Calculations with PET-OMat-S in UPET gave the minimum optical phonon frequency, shear modulus, bulk modulus and volume per atom of 16 crystals that contain tantalum, which are collected in the table.

<table>
<tr><th>crystal</th><th>structure</th><th>min. optical phonon at Γ (cm⁻¹)</th><th>shear modulus (GPa)</th><th>bulk modulus (GPa)</th><th>volume per atom (Å³)</th></tr>
<tr><td>Ta2CuRu</td><td>P4/mmm</td><td>39.28</td><td>32</td><td>216.4</td><td>15.533</td></tr>
<tr><td>SrTaSeO2</td><td>P4/mmm</td><td>−115.91</td><td>43</td><td>114.6</td><td>17.613</td></tr>
<tr><td>Ta2AlCu</td><td>P4/mmm</td><td>90.25</td><td>60</td><td>163.7</td><td>15.884</td></tr>
<tr><td>Ta2PdO6</td><td>P4_2/mnm</td><td>48.92</td><td>70</td><td>188.4</td><td>12.410</td></tr>
<tr><td>TaNb3P4</td><td>Cmmm</td><td>−158.77</td><td>75</td><td>179.0</td><td>16.422</td></tr>
<tr><td>Ta3NbNi8</td><td>P3m1</td><td>57.69</td><td>77</td><td>214.0</td><td>12.887</td></tr>
<tr><td>Ta2AlIr</td><td>Pmmm</td><td>73.65</td><td>85</td><td>205.0</td><td>16.294</td></tr>
<tr><td>HfTaNb2N4</td><td>P2/m</td><td>−184.19</td><td>86</td><td>287.4</td><td>11.160</td></tr>
<tr><td>Ba2ScTaO6</td><td>P4/mmm</td><td>−110.38</td><td>91</td><td>141.5</td><td>14.415</td></tr>
<tr><td>Ta4Co7Ni</td><td>C2/m</td><td>−29.18</td><td>113</td><td>215.8</td><td>12.654</td></tr>
<tr><td>ZrTaW2Si8</td><td>C222</td><td>107.27</td><td>118</td><td>178.3</td><td>14.574</td></tr>
<tr><td>TaAlRu2</td><td>Heusler</td><td>168.47</td><td>121</td><td>232.6</td><td>14.779</td></tr>
<tr><td>TaV5Si2C4</td><td>P-3m1</td><td>76.32</td><td>133</td><td>217.6</td><td>11.041</td></tr>
<tr><td>Ti4TaN5</td><td>P-6m2</td><td>89.79</td><td>176</td><td>268.3</td><td>10.089</td></tr>
<tr><td>HfTa3C4</td><td>Pmmm</td><td>81.64</td><td>185</td><td>290.6</td><td>11.509</td></tr>
<tr><td>TaCrN2</td><td>Imm2</td><td>239.37</td><td>194</td><td>352.8</td><td>9.575</td></tr>
</table>

Of all entries, SrTaSeO2 has the largest volume per atom (17.613 Å³) and TaCrN2 the smallest (9.575 Å³). As a tendency, the crystals whose bulk modulus is higher show a smaller volume per atom.

One departure from this concerns Ta2AlIr and Ba2ScTaO6. Although the bulk modulus of Ta2AlIr is higher, at 205.0 GPa against 141.5 GPa, its volume per atom is larger, at 16.294 Å³ against 14.415 Å³. A further exception concerns TaAlRu2 and Ta2PdO6. TaAlRu2 has the higher bulk modulus of the two (232.6 GPa against 188.4 GPa), yet its volume per atom is larger than that of Ta2PdO6 (14.779 Å³ against 12.410 Å³). The mean volume per atom is 10.275 Å³ among the 3 crystals that contain nitrogen and 14.309 Å³ among the remainder. A nearly equal bulk modulus (216.4 GPa for Ta2CuRu, 217.6 GPa for TaV5Si2C4) does not bring an equal volume per atom here: the values are 15.533 Å³ and 11.041 Å³.

In the phonon data tabulated below, imaginary frequencies appear with a negative sign. A structure with such a frequency is not stable in this form.